A comparison of ionisation energy and surface energy across films with (001) faces

For 8 films with (001) faces, the ionisation energy and surface energy were calculated with PBE using VASP 6.6.1, and the results are gathered in the following table.

```
crystal	crystal structure	film	ionisation energy (eV)	surface energy (J/m²)
SiO2(001)	rutile	16.2 Å	6.67	2.570
ScTaO4(001)	P2/c	10.3 Å	6.70	1.246
CrO2(001)	P4_2/mnm	5.8 Å	6.40	1.106
GaN(001)	rock salt	12.8 Å	4.69	0.838
Ag2Se(001)	P2_12_12_1	3.8 Å	4.53	0.230
Li2CO3(001)	C2/c	11.5 Å	6.04	0.170
PbS(001)	rock salt	12.0 Å	4.50	0.140
KClO4(001)	Pnma	7.4 Å	7.45	0.093
```

The highest surface energy in the table is found for SiO2(001), namely 2.570 J/m², and the lowest for KClO4(001), namely 0.093 J/m². For the crystals considered here, knowing the ionisation energy says little about the surface energy, as no consistent relation between them can be seen. SiO2(001) and ScTaO4(001) have nearly the same ionisation energy, 6.67 eV and 6.70 eV, yet their values of surface energy differ clearly, at 2.570 J/m² and 1.246 J/m².